For 12 crystals of three elements, the Debye temperature, shear modulus and elastic constant C44 were calculated with WC using SIESTA. The results are given in the table below. The mean atomic mass in the table was obtained from the chemical formula and was not a result of the calculations.

```json
[
  {"crystal": "BaTiO3", "structure": "cubic perovskite", "elastic Debye temperature (K)": 615, "mean atomic mass (u)": 46.64, "shear modulus (GPa)": 115.7, "C44 (GPa)": 126.65},
  {"crystal": "Hg2TeSe", "structure": "R3m", "elastic Debye temperature (K)": 139, "mean atomic mass (u)": 151.94, "shear modulus (GPa)": 13.5, "C44 (GPa)": 11.54},
  {"crystal": "ZnSiAs2", "structure": "I-42d", "elastic Debye temperature (K)": 366, "mean atomic mass (u)": 60.83, "shear modulus (GPa)": 44.1, "C44 (GPa)": 57.69},
  {"crystal": "Zr2N2O", "structure": "I4/mmm", "elastic Debye temperature (K)": 377, "mean atomic mass (u)": 45.29, "shear modulus (GPa)": 36.2, "C44 (GPa)": 14.65},
  {"crystal": "Sn2SeS3", "structure": "R-3m", "elastic Debye temperature (K)": 261, "mean atomic mass (u)": 68.76, "shear modulus (GPa)": 24.6, "C44 (GPa)": 23.68},
  {"crystal": "CaMg2As2", "structure": "P-3m1", "elastic Debye temperature (K)": 384, "mean atomic mass (u)": 47.71, "shear modulus (GPa)": 37.8, "C44 (GPa)": 42.72},
  {"crystal": "SrSb2O6", "structure": "P-31m", "elastic Debye temperature (K)": 392, "mean atomic mass (u)": 47.46, "shear modulus (GPa)": 44.5, "C44 (GPa)": 41.09},
  {"crystal": "PtTeS", "structure": "F-43m", "elastic Debye temperature (K)": 187, "mean atomic mass (u)": 118.25, "shear modulus (GPa)": 21.4, "C44 (GPa)": 27.16},
  {"crystal": "Ti3NbN4", "structure": "Pm-3m", "elastic Debye temperature (K)": 879, "mean atomic mass (u)": 36.57, "shear modulus (GPa)": 202.2, "C44 (GPa)": 156.39},
  {"crystal": "MgSnN2", "structure": "R-3m", "elastic Debye temperature (K)": 647, "mean atomic mass (u)": 42.76, "shear modulus (GPa)": 122.0, "C44 (GPa)": 99.80},
  {"crystal": "BaSnO3", "structure": "cubic perovskite", "elastic Debye temperature (K)": 509, "mean atomic mass (u)": 60.81, "shear modulus (GPa)": 99.1, "C44 (GPa)": 96.16},
  {"crystal": "MgAuF3", "structure": "cubic perovskite", "elastic Debye temperature (K)": 317, "mean atomic mass (u)": 55.65, "shear modulus (GPa)": 36.3, "C44 (GPa)": 30.46}
]
```

Of the crystals in the table, Ti3NbN4 had the highest shear modulus (202.2 GPa) and Hg2TeSe the lowest shear modulus (13.5 GPa). The Debye temperature tended to be higher where the shear modulus was higher, with some exceptions. The trend was broken by ZnSiAs2 and Zr2N2O: although the shear modulus was higher for ZnSiAs2 (44.1 GPa) than for Zr2N2O (36.2 GPa), the Debye temperature of ZnSiAs2 was lower, at 366 K against 377 K. The mean shear modulus was 120.1 GPa among the 3 crystals that contain nitrogen and 48.6 GPa among those that did not.